### Crystals of space group Cmmm that contain oxygen compared by lattice parameter b and volume per atom

For 7 crystals of space group Cmmm that contain oxygen, lattice parameter b and volume per atom were computed using PBE+U in Quantum ESPRESSO, and the results are collected below.

| crystal | b (Å) | volume per atom (Å³) |
|---|---|---|
| SnSiO4 | 6.50 | 10.2 |
| ZrGeO4 | 6.75 | 11.5 |
| SiGeO4 | 6.20 | 8.9 |
| HfTiO4 | 6.76 | 11.8 |
| HfGeO4 | 6.71 | 11.3 |
| TiGeO4 | 6.51 | 10.3 |
| ZrSiO4 | 6.61 | 10.5 |

Sorted by volume per atom, the crystals stand in exactly the same order as sorted by lattice parameter b. Splitting the table, the 3 crystals that contain silicon give a mean volume per atom of 9.9 Å³, and the remaining ones 11.2 Å³.